### Calculated density and volume per atom of crystals that contain carbon

I calculated density and volume per atom for 17 crystals that contain carbon with PBE, using the unnamed code. The results are collected in the table below. The mean atomic mass is given by the formula and was not part of the calculations.

| crystal | structure | mean atomic mass (u) | density (g/cm³) | volume per atom (Å³) |
|---|---|---|---|---|
| Ti2C | P4/nmm | 36 | 5.1 | 11.6 |
| InC2 | P3_221 | 46 | 5.2 | 14.7 |
| NbC4 | P6/mmm | 28 | 3.4 | 13.7 |
| RuC2 | P6/mmm | 42 | 4.3 | 16.1 |
| HfC4 | Pmmm | 45 | 7.7 | 9.8 |
| Zr2Ti3C5 | R-3m | 39 | 5.7 | 11.3 |
| Mo3C | Cu3Au type | 75 | 9.4 | 13.2 |
| TiNi3C | P4mm | 47 | 7.1 | 11.0 |
| SrTiC | P4/mmm | 49 | 4.5 | 18.0 |
| Hf4C | R-3m | 145 | 12.7 | 19.0 |
| Si2C | P3_112 | 23 | 2.6 | 14.3 |
| B6C | R-3m | 11 | 2.3 | 7.8 |
| Ca2ScC | P4_2/mmc | 34 | 1.8 | 31.9 |
| Ca3H2C | P4/mmm | 22 | 2.2 | 16.7 |
| SiGe2C2 | Cmmm | 39 | 3.6 | 18.4 |
| Bi4C | P4/mmm | 170 | 10.0 | 28.2 |
| Mo4C3 | R-3m | 60 | 8.7 | 11.4 |

In this table, knowing the mean atomic mass of a crystal tells me little about its volume per atom. The largest value of volume per atom in this set, 31.9 Å³, is that of Ca2ScC. The smallest, 7.8 Å³, is that of B6C.